Calculations with PBE+D3(BJ) in GPAW gave the mean nearest-neighbour distance and formation energy shown below for 7 crystals of space group P-6m2. The column for mean atomic mass follows directly from each formula and involves no calculation of the crystal.

\begin{tabular}{lrrr}
\hline
crystal & mean nearest-neighbour distance (Å) & formation energy (eV/atom) & mean atomic mass (u) \\
\hline
TaReTe2S2 & 2.59 & -0.5460 & 114.4 \\
Cu2PI & 2.39 & 0.2663 & 71.2 \\
ReWS4 & 2.40 & -0.6726 & 83.0 \\
VMoSe2S2 & 2.44 & -0.8426 & 61.5 \\
HfWSe2S2 & 2.54 & -0.9193 & 97.4 \\
WSnSe4 & 2.64 & -0.2292 & 103.1 \\
TaMo2SnS8 & 2.46 & -0.7983 & 62.3 \\
\hline
\end{tabular}

The mean nearest-neighbour distance and the mean atomic mass tend to rise together. Where the mean nearest-neighbour distance is larger, the mean atomic mass is mostly higher. The tendency does not hold for VMoSe2S2 and Cu2PI. Although VMoSe2S2 has the larger mean nearest-neighbour distance, 2.44 Å against 2.39 Å, its mean atomic mass of 61.5 u is lower than the 71.2 u of Cu2PI. Another deviation occurs between TaMo2SnS8 and ReWS4. The mean nearest-neighbour distance is larger for TaMo2SnS8 (2.46 Å) than for ReWS4 (2.40 Å), whereas the mean atomic mass is lower for TaMo2SnS8 (62.3 u) than for ReWS4 (83.0 u). WSnSe4 has the largest mean nearest-neighbour distance in the table, 2.64 Å, and Cu2PI the smallest, 2.39 Å.

Whether all listed crystals can be made is not established by these calculations. Some are known only on paper.